Computed band gaps for a set of crystals that contain aluminium

The table lists the band gaps of 9 crystals that contain aluminium, calculated with optB86b-vdW in VASP 6.6.1. Structural relaxation had been carried out beforehand with PBEsol, and those structures were used without change. The values of mean atomic mass were taken from the formulas and were not part of the computed results.

\begin{tabular}{lrrr}
\hline
crystal & structure & band gap (eV) & mean atomic mass (u) \\
\hline
Al2Co3Au3 & Fmmm & 0.0 & 102.7 \\
InAlSb2 & P-4m2 & 0.5 & 96.3 \\
AlFeNi3Pd3 & P-4m2 & 0.0 & 72.3 \\
ScAlBi2O6 & P4/mmm & 0.9 & 58.6 \\
ZnAl4Pd & R-3m & 0.0 & 46.6 \\
AlGaCu2O4 & P-3m1 & 1.5 & 36.0 \\
Sc3AlN4 & R-3m & 0.2 & 27.2 \\
ScAlO3 & R3c & 4.8 & 24.0 \\
NaAlO2 & R-3m & 5.1 & 20.5 \\
\hline
\end{tabular}

The mean band gap was 3.1 eV among the 4 crystals that contain oxygen and 0.1 eV among those that did not. Crystals with a higher mean atomic mass generally had a smaller band gap, although the trend was not strict. An exception was InAlSb2, whose mean atomic mass of 96.3 u exceeded the 46.6 u of ZnAl4Pd, while its band gap of 0.5 eV was larger than the 0.0 eV of ZnAl4Pd.